## The volume per atom and net spin moment per atom of crystals of three elements

Here are 9 crystals of three elements with their volume per atom and net spin moment per atom. None of these numbers were measured. They come from PBEsol calculations run in VASP. Unlike the other values, the mean atomic mass is fixed by the formula alone.

| crystal | volume per atom (Å³) | mean atomic mass (u) | net moment per atom (μB) |
|---|---|---|---|
| LiMnO2 (Fddd) | 9.0 | 23.5 | 0.00 |
| Fe2SiO4 (spinel) | 9.7 | 29.1 | 1.14 |
| Mn2FeO4 (spinel) | 10.3 | 32.8 | 0.57 |
| TiAl6Co6 (P6/mmm) | 12.5 | 43.3 | 0.15 |
| CoNiPt2 (P4/mmm) | 12.9 | 126.9 | 0.86 |
| ScNi4N5 (P4/mmm) | 13.6 | 35.0 | 0.02 |
| Cr2CuS4 (C2/m) | 14.4 | 42.3 | 0.29 |
| CoAu2Sn (P4mm) | 16.5 | 142.9 | 0.27 |
| Cs2FeCl4 (I4/mmm) | 29.3 | 66.2 | 0.57 |

As a rule, the volume per atom goes up with the mean atomic mass. It is a tendency, not a law. Not every crystal fits. TiAl6Co6 has a higher mean atomic mass than ScNi4N5, 43.3 u against 35.0 u. Yet its volume per atom is smaller, 12.5 Å³ against 13.6 Å³. A further case involves CoNiPt2 and Cr2CuS4. With a mean atomic mass of 126.9 u, CoNiPt2 is ahead of Cr2CuS4, which has 42.3 u. But the volume per atom of CoNiPt2 comes to 12.9 Å³, and that of Cr2CuS4 to 14.4 Å³. So the volume per atom of CoNiPt2 is smaller.